**Volume per atom and estimated Vickers hardness for a set of crystals of space group P-4m2**

This section collects volume per atom and estimated Vickers hardness for 8 crystals of space group P-4m2. The values are results of r2SCAN calculations carried out with VASP.

| crystal | volume per atom (Å³) | estimated Vickers hardness (GPa) |
|---|---|---|
| Ge3C | 16.95 | 11.45 |
| GaBAs2 | 17.97 | 11.07 |
| Si3Ge | 20.74 | 9.89 |
| GaInP2 | 22.87 | 6.59 |
| SiGe2Sn | 24.83 | 7.10 |
| AlGaIn2As4 | 25.51 | 5.52 |
| Ge3Sn | 25.82 | 6.33 |
| InAlSb2 | 32.22 | 4.09 |

When the crystals are compared pairwise, the one with the larger volume per atom mostly has the lower estimated Vickers hardness. An exception is found in SiGe2Sn and GaInP2. The volume per atom is 24.83 Å³ for SiGe2Sn and 22.87 Å³ for GaInP2, so SiGe2Sn has the larger volume per atom, while its estimated Vickers hardness, 7.10 GPa, is higher than that of GaInP2, 6.59 GPa. Among these crystals, InAlSb2 has the largest volume per atom (32.22 Å³), while Ge3C has the smallest (16.95 Å³). The 3 crystals that contain indium have a mean volume per atom of 26.87 Å³, the others one of 21.26 Å³.